A table of heat capacity at 300 K, Young's modulus and density for crystals of space group R-3m

For 7 crystals of space group R-3m, the heat capacity at 300 K, Young's modulus and density were calculated with PET-OMAD-S in UPET, and the results are collected below.

```
crystal  isobaric heat capacity at 300 K (J/(K·mol of atoms))  Young's modulus (GPa)  density (g/cm³)
Al4C3                                                   16.91                 260.06             2.97
Ti2AlB6                                                 15.25                 472.82             4.12
Al3Ag                                                   24.19                  94.85             4.85
Sr2IN                                                   23.97                  65.79             5.04
BaHgO2                                                  22.00                  35.71             6.54
CdPbSe2                                                 25.55                  63.07             7.87
LuTlTe2                                                 24.99                  43.67             8.29
```

Among these crystals, Al4C3 has the lowest density, 2.97 g/cm³, and LuTlTe2 the highest, 8.29 g/cm³. On the whole, the Young's modulus is lower where the density is higher, although the rule is not strict. Ti2AlB6 and Al4C3 provide a counterexample. The density of Ti2AlB6 is higher (4.12 g/cm³ against 2.97 g/cm³), but the Young's modulus of Ti2AlB6 is higher (472.82 GPa against 260.06 GPa). The mean density is 3.98 g/cm³ for the 3 crystals that contain aluminium and 6.93 g/cm³ for those that do not.